The table lists the density, minimum optical phonon frequency and linear thermal expansion coefficient at 300 K of 11 crystals that contain gallium, calculated with PET-OMAD-S in UPET 0.3.1.

```
crystal	structure	density (g/cm³)	min. optical phonon at Γ (cm⁻¹)	linear thermal expansion at 300 K (×10⁻⁶/K)
AlGa2InP4	I-42m	3.926	79	4.1
GaN	P4_2/mnm	5.836	77	4.1
AlGaInAs3	Imm2	4.921	54	4.2
AlGa3P4	P-4m2	3.700	82	4.3
AlGa2InAs4	P-4m2	5.003	49	5.2
AlGa2InAs4	I-42m	5.010	58	5.2
Ga2O3	C2/m	5.888	104	6.0
GaAuO2	P6_3/mmc	10.378	52	8.1
Ga2Ru	Fddd	9.614	73	11.5
GaAs	NiAs type	6.327	88	11.7
Li2GaAu	F-43m	8.066	134	21.7
```

Although Ga2Ru and GaAs are close in linear thermal expansion coefficient at 300 K, at 11.5 ×10⁻⁶/K and 11.7 ×10⁻⁶/K, their density values of 9.614 g/cm³ and 6.327 g/cm³ are clearly different. Crystals with a larger linear thermal expansion coefficient at 300 K mostly also have a higher density. The trend is broken by AlGa3P4 and GaN. With 4.3 ×10⁻⁶/K, AlGa3P4 has a larger linear thermal expansion coefficient at 300 K than GaN with 4.1 ×10⁻⁶/K, but the density of AlGa3P4 (3.700 g/cm³) is lower than that of GaN (5.836 g/cm³). For the 5 crystals that contain aluminium, the mean linear thermal expansion coefficient at 300 K is 4.6 ×10⁻⁶/K. The rest have a mean of 10.5 ×10⁻⁶/K.